Table of mean nearest-neighbour distance, density and band gap across crystals that contain selenium

This memo covers 11 crystals that contain selenium. Their mean nearest-neighbour distance, density and band gap come from PBEsol calculations run in VASP 6.6.1 and are given in the table that follows.

| crystal | mean nearest-neighbour distance (Å) | density (g/cm³) | band gap (eV) |
|---|---|---|---|
| PtBiSe (P2_13) | 2.6503 | 11.97 | 0.000 |
| Hg6SeS5 (P-3m1) | 2.7360 | 9.60 | 0.000 |
| Fe4Sb2TeSe (P-6m2) | 2.4873 | 8.61 | 0.000 |
| Co3Ge2Se2 (R-3m) | 2.3448 | 7.99 | 0.000 |
| Li2TaVSe6 (R3) | 2.4269 | 5.88 | 0.286 |
| In2Se3 (P6_1) | 2.5891 | 5.40 | 0.987 |
| Zn10TeSe8S (Cm) | 2.4240 | 5.31 | 0.902 |
| ZnBeTeSe (I-4m2) | 2.3617 | 5.25 | 1.537 |
| Al2CdSe4 (spinel) | 2.5717 | 5.06 | 1.402 |
| NbSe2F (P4/mmm) | 2.2533 | 4.49 | 0.000 |
| Mg4TeSe3 (P-43m) | 2.6080 | 3.44 | 2.016 |

In most rows, a larger band gap is paired with a lower density. Treat this as a tendency, not a rule. In2Se3 and NbSe2F go against this tendency. The band gap of In2Se3 (0.987 eV) is larger than that of NbSe2F (0.000 eV), yet its density (5.40 g/cm³) is higher than the density of NbSe2F (4.49 g/cm³). Averaged over the 4 crystals that contain tellurium, the band gap is 1.114 eV, compared with 0.382 eV for the remaining crystals.

As a rule, PBEsol underestimates band gaps compared with measurement.